## Crystals of space group C2/m: mean nearest-neighbour distance, formation energy and density

This table holds calculated values of mean nearest-neighbour distance, formation energy and density for 8 crystals of space group C2/m. The calculations used PBEsol and were run in VASP 6.6.1. The mean atomic mass column is computed from the chemical formula alone.

| crystal | mean nearest-neighbour distance (Å) | mean atomic mass (u) | formation energy (eV/atom) | density (g/cm³) |
|---|---|---|---|---|
| Zr2Hf2CuAu | 2.869 | 133.3 | −0.2868 | 11.47 |
| ZnAg | 2.667 | 86.6 | −0.0652 | 9.49 |
| Pb2SO5 | 1.793 | 65.8 | −1.4822 | 7.05 |
| Na2HfZnO4 | 2.168 | 44.2 | −2.3565 | 6.39 |
| Ge3Sb2Te3Se3 | 2.796 | 98.3 | −0.1168 | 6.18 |
| YAl4N5 | 2.009 | 26.7 | −1.3372 | 4.58 |
| LiMnS2 | 2.366 | 31.5 | −0.9111 | 3.58 |
| LiFeS2O8 | 1.556 | 21.2 | −1.5574 | 3.10 |

As the mean nearest-neighbour distance grows, the mean atomic mass tends to grow with it, though not in every case. Compare LiMnS2 and Pb2SO5: the mean nearest-neighbour distance is 2.366 Å for LiMnS2 and 1.793 Å for Pb2SO5, while the mean atomic mass is 31.5 u and 65.8 u. Against the tendency, the mean atomic mass of LiMnS2 is lower. No crystal in the table exceeds the mean nearest-neighbour distance of Zr2Hf2CuAu, and none falls below that of LiFeS2O8.